In the following table, 15 point defects in crystals that contain cobalt are compared by their change in volume per atom and distance to the site's neighbours, each value calculated with r2SCAN in the unnamed code.

| crystal | crystal structure | defect | change in volume (%) | mean distance to neighbours (Å) |
|---|---|---|---|---|
| TiCoSi | P-62m | Nb-doped, cell of 27 atoms | 0.4 | 2.820 |
| ZrCoP2 | P4/nmm | 25% Hf | -0.5 | 2.800 |
| Hf4Co7Ge6 | Im-3m | Ta-doped, cell of 34 atoms | -0.6 | 2.742 |
| CoPtSi2 | Pmc2_1 | 12.5% In | 3.9 | 2.649 |
| Co3PdSi3Ge | R3 | Zn-doped, cell of 32 atoms | -0.3 | 2.631 |
| CoSi | P2_13 | 12.5% Al | 4.4 | 2.557 |
| ZrCo6Ge6 | P6/mmm | Pb-doped, cell of 39 atoms | 2.2 | 2.555 |
| AlCo | CsCl type | Pb-doped, cell of 32 atoms | 3.1 | 2.537 |
| Mn2CoNi9 | P4/mmm | Mo-doped, cell of 48 atoms | 0.6 | 2.518 |
| YCo2Ge2 | I4/mmm | In-doped, cell of 25 atoms | 2.4 | 2.516 |
| Lu2Ga8Co | P4/mmm | 12.5% Al | -0.2 | 2.465 |
| FeCo2Ge | Heusler | 12.5% Ni | -0.4 | 2.463 |
| Al3FeCo4 | Im-3m | Cr-doped, cell of 32 atoms | 0.0 | 2.456 |
| MnGaCo2 | Heusler | Si-doped, cell of 32 atoms | -0.8 | 2.395 |
| HfCoNiSi2 | C2/m | Ge-doped, cell of 30 atoms | 0.7 | 2.306 |

Judging from these values, change in volume per atom and distance to the site's neighbours are not related in any evident manner. Nb-doped TiCoSi has the largest distance to the site's neighbours in the table, 2.820 Å, and Ge-doped HfCoNiSi2 the smallest distance to the site's neighbours, 2.306 Å.